Below are 8 sheets that contain sulfur. Their effective hole mass, band gap and effective electron mass were calculated using LDA as implemented in SIESTA. The geometries used here come from an earlier relaxation with r2SCAN+D3(BJ).

| crystal | form | hole mass (mₑ) | band gap (eV) | electron mass (mₑ) |
|---|---|---|---|---|
| HfSeS | 3 layers | 0.18 | 0.524 | 0.330 |
| PtSn2S6 | 2 layers | 0.50 | 1.366 | 0.685 |
| Hf2Se3S | 2 layers | 0.18 | 0.524 | 0.347 |
| Sb4Se3S3 | single layer | 0.36 | 0.956 | 0.235 |
| In2SeS | 2 layers | 3.29 | 1.114 | 0.174 |
| WMoSeS3 | single layer | 2.59 | 1.668 | 0.407 |
| WMoSe2S2 | 2 layers | 1.21 | 1.124 | 0.460 |
| ZrS2 | single layer | 0.24 | 1.063 | 0.478 |

Crystals with a larger band gap tend to have a larger effective hole mass as well. One exception is PtSn2S6, whose band gap of 1.366 eV is larger than the 1.114 eV of In2SeS, whilst its effective hole mass, 0.50 mₑ, is smaller than 3.29 mₑ. Although their band gaps are close, at 1.114 eV for In2SeS and 1.124 eV for WMoSe2S2, the effective hole masses differ clearly: 3.29 mₑ against 1.21 mₑ.